# Computed values for crystals of two elements: elastic constant C44, elastic constant C12 and minimum optical phonon frequency

Calculations with SevenNet-l3i5 in SevenNet give the elastic constant C44, elastic constant C12 and minimum optical phonon frequency for each of the 11 crystals of two elements in the table.

| crystal | C44 (GPa) | C12 (GPa) | min. optical phonon at Γ (cm⁻¹) |
|---|---|---|---|
| Zr3C (P6_322) | 37 | 56.6 | 88.99 |
| Zn3Co (P4_2/mnm) | 46 | 87.1 | 31.75 |
| Zn3Ru2 (P4_132) | 28 | 113.4 | 40.80 |
| Fe7Ru (Im-3m) | 114 | 124.8 | 19.84 |
| Co3Pt (Cu3Au type) | 137 | 164.2 | -57.88 |
| Al3Mo (I4/mmm) | 56 | 176.7 | 169.18 |
| NiRu5 (P-3m1) | 66 | 224.0 | 29.56 |
| PtRu5 (R32) | 74 | 236.6 | 85.28 |
| Cu3Ru5 (Im-3m) | 125 | 237.3 | -96.50 |
| NiW2 (fluorite) | 12 | 240.5 | 138.87 |
| Ni3Ru5 (Im-3m) | 145 | 271.2 | -100.16 |

- The highest minimum optical phonon frequency belongs to Al3Mo, at 169.18 cm⁻¹. The lowest minimum optical phonon frequency belongs to Ni3Ru5, at -100.16 cm⁻¹.
- On the whole, the minimum optical phonon frequency and the elastic constant C44 move in opposite directions: where the minimum optical phonon frequency is higher, the elastic constant C44 is mostly lower.
- An exception can be seen in Al3Mo and Zn3Ru2. With a minimum optical phonon frequency of 169.18 cm⁻¹ against 40.80 cm⁻¹, Al3Mo has the higher minimum optical phonon frequency, and still its elastic constant C44 is higher: 56 GPa against 28 GPa for Zn3Ru2.
- PtRu5 and Zn3Co also go against the tendency. The minimum optical phonon frequency of PtRu5 is higher, 85.28 cm⁻¹ compared with 31.75 cm⁻¹, but its elastic constant C44 is higher, with 74 GPa against 46 GPa for Zn3Co.
- The 6 crystals that contain ruthenium have a mean minimum optical phonon frequency of -3.53 cm⁻¹. For the others, the mean is 74.18 cm⁻¹.

In the table of phonon frequencies, a negative value marks an imaginary frequency. Such a frequency shows that the structure is not stable in this form.